Here are transverse speed of sound, maximum zone-centre phonon frequency without LO shift and estimated Vickers hardness of 9 crystals of space group Imm2. Every number comes from a PBE calculation in GPAW.

| crystal | transverse speed of sound (km/s) | max. phonon at Γ, no LO shift (cm⁻¹) | estimated Vickers hardness (GPa) |
|---|---|---|---|
| Si2SnC3 | 5.4 | 817.13 | 21.39 |
| Si3Ge2Sn | 3.4 | 440.75 | 7.02 |
| Al3AsP2 | 4.0 | 423.54 | 6.70 |
| In2BAsP2 | 3.0 | 679.48 | 6.54 |
| Al3As2P | 3.6 | 408.61 | 6.33 |
| Al3SbAs2 | 3.1 | 342.31 | 5.36 |
| AlGaInAs3 | 2.7 | 349.47 | 5.14 |
| AlGa2Sb2As | 2.6 | 328.60 | 4.75 |
| In3SbAsP | 2.2 | 273.18 | 3.69 |

Of all entries, Si2SnC3 has the highest maximum zone-centre phonon frequency without LO shift, at 817.13 cm⁻¹. In3SbAsP has the lowest, at 273.18 cm⁻¹. As a rule, estimated Vickers hardness and maximum zone-centre phonon frequency without LO shift go up together here: a higher estimated Vickers hardness mostly comes with a higher maximum zone-centre phonon frequency without LO shift. Si3Ge2Sn and In2BAsP2 do not fit the tendency. The estimated Vickers hardness of Si3Ge2Sn is higher (7.02 GPa against 6.54 GPa), while its maximum zone-centre phonon frequency without LO shift is lower (440.75 cm⁻¹ against 679.48 cm⁻¹).

Keep in mind that a calculation like this says nothing about whether each crystal can actually be made, and some are purely hypothetical.